## Minimum direct gap, electronic permittivity and birefringence for a set of crystals of space group I4mm that contain oxygen

We calculated the minimum direct gap, electronic permittivity and birefringence for 10 crystals of space group I4mm that contain oxygen and collected the results in the table below. The method was PBEsol, and the program was VASP 6.6.1.

```
crystal    minimum direct gap (eV)  electronic relative permittivity  birefringence, extraordinary less ordinary index
KNa2AuO2                       2.3                               3.4                                             0.174
SrLaInO4                       3.6                               4.5                                             0.077
SrLaAlO4                       3.2                               4.4                                             0.023
Mg2HfTiO6                      2.8                               4.0                                            -0.025
ZrTiGe2O6                      2.6                               6.1                                            -0.046
HfTiPb2O6                      2.6                               6.9                                            -0.053
HfTiSn2O6                      2.1                               7.0                                            -0.055
BaSrTiO4                       2.0                               5.2                                            -0.069
HfTiGe2O6                      2.5                               6.2                                            -0.087
BaTiPbO4                       2.0                               6.6                                            -0.135
```

Next we compared the birefringence with the minimum direct gap. Crystals with a higher birefringence mostly had a larger minimum direct gap as well, though not in every case. Not all crystals followed this. Compared with Mg2HfTiO6, KNa2AuO2 had a higher birefringence, 0.174 against -0.025, and still a smaller minimum direct gap, 2.3 eV against 2.8 eV. We found a further exception when we compared HfTiSn2O6 with HfTiGe2O6. The birefringence of HfTiSn2O6 was higher, at -0.055 against -0.087, while its minimum direct gap was smaller, at 2.1 eV against 2.5 eV. In the series HfTiGe2O6 2.5 eV, HfTiSn2O6 2.1 eV, HfTiPb2O6 2.6 eV, only one element changed, each time to the next one down the same group. The minimum direct gap did not change in one direction throughout. We split the table into two groups. The 7 crystals that contain titanium had a mean minimum direct gap of 2.4 eV, and the rest had a mean of 3.0 eV.